## Computed volume per atom, Young's modulus, elastic constant C12 and density for crystals of space group R-3m

This table gathers volume per atom, Young's modulus, elastic constant C12 and density for 6 crystals of space group R-3m. All of them came from r2SCAN+D3(BJ)-ATM calculations run in the unnamed plane-wave code.

| crystal | volume per atom (Å³) | Young's modulus (GPa) | C12 (GPa) | density (g/cm³) |
|---|---|---|---|---|
| LiAlO2 | 7.92 | 287 | 94.2 | 3.5 |
| GaS | 21.74 | 54 | 32.6 | 3.9 |
| Ge3Sn3N8 | 11.44 | 351 | 115.3 | 7.1 |
| CdCl2 | 25.03 | 27 | 22.2 | 4.1 |
| ZnCl2 | 21.25 | 33 | 32.9 | 3.6 |
| MgCl2 | 22.27 | 33 | 19.0 | 2.4 |

The volume per atom and the elastic constant C12 tended to move in opposite directions in this table. Not every pair followed this tendency. Ge3Sn3N8 had the larger volume per atom (11.44 Å³ against 7.92 Å³ for LiAlO2), yet its elastic constant C12 was higher: 115.3 GPa against 94.2 GPa. Among these crystals, Ge3Sn3N8 had the highest elastic constant C12, at 115.3 GPa, and MgCl2 the lowest, at 19.0 GPa.